The table lists the Fermi velocity and density of states near the Fermi level of 14 crystals of three elements, calculated with rSCAN in GPAW 26.7.0. The crystal structures were relaxed beforehand with PBEsol, a different method from the one used for these values. The mean atomic mass is determined by the formula and requires no calculation.

```
crystal	structure	mean Fermi velocity (×10⁵ m/s)	DOS within 0.2 eV of the Fermi level (states/eV per atom)	mean atomic mass (u)
VNiSi	half-Heusler	1.5	1.140	46
KTiSe2	R3m	2.1	0.325	61
MnGaCo2	Heusler	2.3	0.620	61
VRuSi	half-Heusler	2.4	1.424	60
Ni2NCl	P3m1	2.7	0.740	42
ScNbSi2	Amm2	3.6	0.650	49
NbAl2Ru	I-4m2	4.1	0.474	62
CuBiSe2	R3m	4.2	0.401	108
TiNbMo2	Heusler	5.2	1.065	83
MnIrSb	half-Heusler	5.2	0.488	123
HfZnCu2	Heusler	6.5	0.303	93
ScAlPd2	Heusler	6.7	0.451	71
NbWMo2	Heusler	7.6	0.466	117
TaNbMo2	Heusler	8.3	0.564	116
```

TaNbMo2 has the highest Fermi velocity in the table, 8.3 ×10⁵ m/s. The lowest value, 1.5 ×10⁵ m/s, belongs to VNiSi. Crystals with a higher Fermi velocity generally have a higher mean atomic mass as well. Contrary to this tendency, the mean atomic mass of Ni2NCl (42 u) is lower than that of KTiSe2 (61 u), even though the Fermi velocity of Ni2NCl (2.7 ×10⁵ m/s) is higher than that of KTiSe2 (2.1 ×10⁵ m/s). In addition, ScAlPd2 has a higher Fermi velocity than CuBiSe2 (6.7 ×10⁵ m/s and 4.2 ×10⁵ m/s, respectively) but a lower mean atomic mass (71 u and 108 u, respectively), which constitutes a further exception. The 3 crystals in the table that contain molybdenum differ in mean Fermi velocity from the others: 7.0 ×10⁵ m/s compared with 3.8 ×10⁵ m/s.